### Films that contain ruthenium: work function, net spin moment per atom and density of states near the Fermi level

The table lists 10 films that contain ruthenium together with their work function, net spin moment per atom and density of states near the Fermi level, as calculated with LDA in SIESTA. Before these calculations, we relaxed all structures with PBEsol.

| crystal | crystal structure | film | work function (eV) | net moment per atom (μB) | DOS within 0.2 eV of the Fermi level (states/eV per atom) |
|---|---|---|---|---|---|
| CoRuSi2(001) | P2_1 | 13.7 Å | 4.686 | 0.038 | 0.594 |
| Co3RhRu2(100) | – | 9 Å, Rh at the surface | 4.903 | 0.700 | 1.502 |
| Co3IrRu2(100) | – | 9 Å, Ir at the surface | 5.171 | 0.581 | 1.508 |
| Al2CoRu(110) | P4/mmm | 4.1 Å | 4.737 | 0.244 | 1.416 |
| AlCoRu(001) | Cmcm | 8.5 Å | 4.904 | 0.567 | 1.344 |
| CoRuSiGe(001) | P2_1 | 4.7 Å | 4.881 | 0.217 | 1.002 |
| Co2Ru(100) | – | 9 Å, Co at the surface | 4.594 | 0.863 | 1.356 |
| CoRh2Ru(001) | – | 8 Å, Ru at the surface | 5.268 | 0.320 | 1.564 |
| NiCu3Ru(110) | I4mm | 7.1 Å | 4.959 | 0.189 | 1.167 |
| CoRu(001) | Cmcm | 11.7 Å | 5.183 | 0.298 | 1.528 |

Where the density of states near the Fermi level is higher, the work function is usually larger too. Al2CoRu(110) and NiCu3Ru(110) go against this. The density of states near the Fermi level of Al2CoRu(110) is higher (1.416 states/eV per atom versus 1.167 states/eV per atom), but its work function, 4.737 eV, is smaller than the 4.959 eV of NiCu3Ru(110). None of the other crystals reaches the work function of CoRh2Ru(001), which is 5.268 eV, and none goes below that of Co2Ru(100), which is 4.594 eV.